Table of mean nearest-neighbour distance, net spin moment per atom and band gap for crystals that contain oxygen

The values below were calculated, not measured. They cover mean nearest-neighbour distance, net spin moment per atom and band gap for 15 crystals that contain oxygen and were obtained with PBEsol in the unnamed code.

| crystal | structure | mean nearest-neighbour distance (Å) | net moment per atom (μB) | band gap (eV) |
|---|---|---|---|---|
| Ca2Eu2As2O | I4/mmm | 2.60 | 1.997 | 0.0 |
| MgNiO2 | R-3m | 2.09 | 0.500 | 1.0 |
| SrCaRu2O6 | P4/nbm | 2.06 | 0.314 | 0.0 |
| LiMg6MnO8 | P4/mmm | 2.02 | 0.249 | 0.0 |
| SrReTeO6 | P312 | 2.02 | 0.111 | 0.0 |
| LiMn2O3 | C2/c | 1.99 | 1.332 | 0.0 |
| EuGaO3 | C2/m | 1.97 | 1.200 | 0.0 |
| Li2Cu2TeO6 | C2/m | 1.96 | 0.000 | 0.7 |
| NbVO4 | I4_1md | 1.95 | 0.333 | 0.0 |
| Cu3O4 | Fd-3m | 1.93 | 0.309 | 0.0 |
| TiNbMn2O8 | Cmmm | 1.92 | 0.512 | 0.0 |
| VO2 | rutile | 1.90 | 0.329 | 0.0 |
| TaGaCu4O8 | I-4m2 | 1.88 | 0.273 | 0.0 |
| TiVW2O8 | Cm | 1.87 | 0.081 | 0.0 |
| MnSO4 | Cmcm | 1.58 | 0.833 | 1.2 |

The largest mean nearest-neighbour distance was found for Ca2Eu2As2O, at 2.60 Å. The smallest mean nearest-neighbour distance was that of MnSO4, at 1.58 Å. In this set, mean nearest-neighbour distance and net spin moment per atom appeared unrelated. EuGaO3 and NbVO4 had nearly the same mean nearest-neighbour distance (1.97 Å and 1.95 Å) but clearly different net spin moment per atom: 1.200 μB against 0.333 μB. Measured band gaps are usually larger than those calculated with PBEsol. It remains open from these calculations whether all the crystals can be made. Several are only hypothetical.